Here are the outward shift of the neighbours, maximum gap near the Fermi level and maximum shift of a host atom of 7 point defects in crystals that contain carbon. None of these values is taken from experiment: each comes from my own PBE calculation in GPAW 26.7.0.

| crystal | crystal structure | defect | mean outward shift of neighbours (Å) | max. gap near the Fermi level (eV) | max. shift of a host atom (Å) |
|---|---|---|---|---|---|
| PbCO4 | I4_1md | Pb vacancy, cell of 23 atoms | 0.4 | 0.3 | 0.74 |
| GeSiC2 | R3m | Si-on-C antisite (site 2 of 2), cell of 28 atoms | 0.3 | 0.4 | 0.28 |
| Si4SnC5 | Imm2 | C vacancy (next to 3 Si), cell of 29 atoms | 0.0 | 0.2 | 0.33 |
| Al4C3 | R-3m | C vacancy (5-fold site), cell of 27 atoms | 0.0 | 1.1 | 0.24 |
| Si5SnC6 | P3m1 | C-on-Si antisite (site 3 of 5), cell of 48 atoms | -0.2 | 0.8 | 0.22 |
| SiC | P3m1 | C-on-Si antisite (site 1 of 5), cell of 40 atoms | -0.2 | 1.7 | 0.22 |
| KCaCO3F | P-6m2 | O vacancy, cell of 27 atoms | -0.2 | 3.3 | 0.24 |

In this table the O vacancy in KCaCO3F has the largest maximum gap near the Fermi level, 3.3 eV, and the C vacancy in Si4SnC5 the smallest, 0.2 eV. Crystals with a larger maximum shift of a host atom mostly have a smaller maximum gap near the Fermi level. The tendency does not hold for the O vacancy in KCaCO3F and the C-on-Si antisite in Si5SnC6: although the maximum shift of a host atom of the O vacancy in KCaCO3F (0.24 Å) is larger than that of the C-on-Si antisite in Si5SnC6 (0.22 Å), the maximum gap near the Fermi level of the O vacancy in KCaCO3F (3.3 eV) is larger than that of the C-on-Si antisite in Si5SnC6 (0.8 eV).